Computed bulk modulus, maximum zone-centre phonon frequency without LO shift, elastic constant C13 and elastic constant C44 for a set of crystals that contain platinum

In the table, 6 crystals that contain platinum are listed together with their bulk modulus, maximum zone-centre phonon frequency without LO shift, elastic constant C13 and elastic constant C44, obtained from MACE-MPA-0 calculations performed in MACE.

```
crystal            bulk modulus (GPa)  max. phonon at Γ, no LO shift (cm⁻¹)  C13 (GPa)  C44 (GPa)
PdPt3 (R-3m)                      227                                   195      171.1       43.9
GaInPt4 (P-6m2)                   188                                   207      124.7       13.1
FeCo6Pt7 (P4/mmm)                 233                                   238      181.7      133.4
Co2NiPt (P4/mmm)                  215                                   218      159.0      139.5
Fe2Co3Pt3 (R3m)                   192                                   220      115.9       47.2
PtRu5 (P-6m2)                     323                                   221      179.9      139.5
```

A broad positive relation between elastic constant C13 and bulk modulus is observed: a higher elastic constant C13 mostly goes with a higher bulk modulus. A counterexample is GaInPt4, whose elastic constant C13 (124.7 GPa) is higher than that of Fe2Co3Pt3 (115.9 GPa) but whose bulk modulus (188 GPa) is lower than the value for Fe2Co3Pt3 (192 GPa). The elastic constant C13 hardly distinguishes FeCo6Pt7 from PtRu5, at 181.7 GPa and 179.9 GPa, whereas their bulk moduli differ markedly, 233 GPa against 323 GPa.